# Formation energy, density and density of states near the Fermi level of crystals that contain tungsten

We collect here the formation energy, density and density of states near the Fermi level of 12 crystals that contain tungsten. Each value was computed with r2SCAN using VASP.

| crystal | structure | formation energy (eV/atom) | density (g/cm³) | DOS within 0.2 eV of the Fermi level (states/eV per atom) |
|---|---|---|---|---|
| TaVWN3 | Amm2 | −0.97 | 12.8 | 0.414 |
| Nb2WCN2 | I4mm | −0.60 | 10.4 | 0.391 |
| WS2 | P4_2/mnm | −0.47 | 7.5 | 0.562 |
| WMoN2 | P-3m1 | −0.39 | 12.7 | 0.426 |
| TiWSiC | R3m | −0.35 | 8.6 | 0.686 |
| W3Si4 | I4/mmm | −0.26 | 11.4 | 0.168 |
| W2MoSi3Ge3 | I4mm | −0.14 | 9.9 | 0.118 |
| Ti3Cu5IrW | Amm2 | −0.09 | 10.1 | 0.643 |
| Ni5IrWMo | Amm2 | −0.08 | 13.0 | 0.726 |
| Nb5W3 | Cmm2 | −0.03 | 12.3 | 0.882 |
| W3Mo4 | C2/m | 0.00 | 14.0 | 0.512 |
| W2Ge3C5 | I-4m2 | 0.51 | 8.6 | 0.332 |

At 0.882 states/eV per atom, the density of states near the Fermi level of Nb5W3 is the highest in the set. At 0.118 states/eV per atom, that of W2MoSi3Ge3 is the lowest. The density of states near the Fermi level and the formation energy do not appear to be related in any clear way in these data. Averaged over the 3 crystals that contain silicon, the density of states near the Fermi level is 0.324 states/eV per atom. For the rest of the table the mean is 0.543 states/eV per atom.